### Density of states near the Fermi level, volume per atom and formation energy of crystals of space group P-6m2 that contain iron

Below are the density of states near the Fermi level, volume per atom and formation energy for 6 crystals of space group P-6m2 that contain iron, calculated with LDA as implemented in VASP. The mean atomic mass does not depend on the calculations at all, as it is fixed by the formula.

<table>
<tr><th>crystal</th><th>DOS within 0.2 eV of the Fermi level (states/eV per atom)</th><th>volume per atom (Å³)</th><th>formation energy (eV/atom)</th><th>mean atomic mass (u)</th></tr>
<tr><td>TiIn2FeO6</td><td>0.473</td><td>11.2</td><td>−2.1632</td><td>42.93</td></tr>
<tr><td>MnFe3</td><td>1.164</td><td>9.7</td><td>−0.1746</td><td>55.62</td></tr>
<tr><td>Fe3Ge2</td><td>0.971</td><td>12.6</td><td>−0.1646</td><td>62.56</td></tr>
<tr><td>Mn3Fe3Sn2</td><td>0.898</td><td>12.8</td><td>0.0986</td><td>71.22</td></tr>
<tr><td>Mn3Cd2Fe3</td><td>1.138</td><td>12.5</td><td>0.3690</td><td>69.65</td></tr>
<tr><td>Mn3Fe3Pb2</td><td>0.806</td><td>13.6</td><td>0.3899</td><td>93.34</td></tr>
</table>

Of all the entries, Mn3Fe3Pb2 shows the largest volume per atom (13.6 Å³) and MnFe3 the smallest (9.7 Å³). On the whole, a higher mean atomic mass goes along with a larger volume per atom in this set. This does not hold for MnFe3 and TiIn2FeO6: the mean atomic mass of MnFe3 is higher (55.62 u compared with 42.93 u), but its volume per atom is smaller, 9.7 Å³ against 11.2 Å³. LDA usually gives volumes slightly smaller than measured, and so densities that are slightly too high.